We consider 18 point defects in crystals that contain aluminium. Their maximum gap near the Fermi level, distance to the site's neighbours and change in volume per atom were calculated at the r2SCAN level with GPAW 26.7.0 and are listed in the table.

```
crystal     crystal structure                                           defect  max. gap near the Fermi level (eV)  mean distance to neighbours (Å)  change in volume (%)
AlAs              zinc blende                        C-doped, cell of 32 atoms                                1.63                            2.001                 −3.99
GaAlN2                   P3m1  25% O, +0.5% biaxial strain in the (0001) plane                                1.15                            2.032                  3.61
AlN                 rock salt                                          12.5% C                                4.46                            2.040                  2.10
Al2GaF9                  Cmmm                       Cl-doped, cell of 24 atoms                                5.06                            2.184                  4.30
Al2BP3                   P3m1                       Si-doped, cell of 24 atoms                                1.21                            2.241                 −1.58
TaAlO4                   Pbcn                                         3.12% Cl                                3.79                            2.344                  2.13
Al3Ga3PN5                  P1                                            20% S                                2.01                            2.368                 10.87
MgAl2C2                 P-3m1                                            25% P                                0.48                            2.399                 13.90
GaAlAs2                  P3m1                       Zn-doped, cell of 36 atoms                                1.19                            2.446                 −0.20
Al2Ga3As5                 R3m                       Ge-doped, cell of 30 atoms                                0.75                            2.507                  1.04
Al3InSb4                P-43m                                           25% Ge                                0.96                            2.540                 −4.88
AlGa3SbAs3                 Pm                       Ge-doped, cell of 32 atoms                                0.23                            2.543                  1.03
Al2AsP                    R3m                                           25% Sn                                0.32                            2.574                  3.55
AlGeP                    P3m1                       In-doped, cell of 24 atoms                                0.24                            2.576                  1.92
Al4SbAs3                P-43m                       Sn-doped, cell of 32 atoms                                0.84                            2.595                  0.26
Al2GaSb3                 P3m1                       Sn-doped, cell of 24 atoms                                0.88                            2.643                  0.12
AlGa2As3               Cmc2_1                       Te-doped, cell of 24 atoms                                1.20                            2.702                  3.10
AlGaInSb3                  Cm                       Sn-doped, cell of 24 atoms                                0.25                            2.872                  0.98
```

Among these crystals, Sn-doped AlGaInSb3 has the largest distance to the site's neighbours, 2.872 Å, and C-doped AlAs the smallest, 2.001 Å. Crystals with a larger distance to the site's neighbours tend to have a smaller maximum gap near the Fermi level, although the trend is not strict.

Compared with MgAl2C2 with 25% P, Te-doped AlGa2As3 has a larger distance to the site's neighbours (2.702 Å versus 2.399 Å) but a maximum gap near the Fermi level that is larger (1.20 eV versus 0.48 eV), contrary to the general tendency. A mean distance to the site's neighbours of 2.147 Å is found for the 3 crystals that contain nitrogen, compared with 2.478 Å for the rest.